Calculations with PBE, carried out in VASP, gave the maximum atomic spin moment and volume per atom of 9 crystals of space group I4/mcm shown in the table. The mean atomic mass in the table was obtained from the chemical formula and was not a result of the calculations.

| crystal | max. spin moment of an atom (μB) | volume per atom (Å³) | mean atomic mass (u) |
|---|---|---|---|
| LiNiSn4 | 0.00 | 21.3 | 90 |
| YFe9Sn4 | 2.42 | 16.0 | 76 |
| LaCr9Ge4 | 0.00 | 14.4 | 64 |
| SrFe9Ge4 | 2.15 | 14.1 | 63 |
| Sc4MnGa3 | 3.23 | 18.9 | 55 |
| MnCr4B2As | 1.77 | 10.4 | 45 |
| Fe4CoB2P | 1.57 | 9.4 | 42 |
| Fe5SiB2 | 2.08 | 9.8 | 41 |
| MgMnO3 | 2.53 | 9.7 | 25 |

On the whole, the mean atomic mass and the volume per atom rose together: crystals whose mean atomic mass was higher mostly also had a larger volume per atom. The trend was broken by LaCr9Ge4 and Sc4MnGa3: although the mean atomic mass was higher for LaCr9Ge4 (64 u) than for Sc4MnGa3 (55 u), the volume per atom of LaCr9Ge4 was smaller, at 14.4 Å³ against 18.9 Å³. The volume per atom ranged from 9.4 Å³ for Fe4CoB2P to 21.3 Å³ for LiNiSn4. A mean volume per atom of 9.9 Å³ was found for the 3 crystals that contain boron, against 15.7 Å³ for the others.

As is usual for PBE, the calculated volumes were expected to be a little too large and the densities a little too low.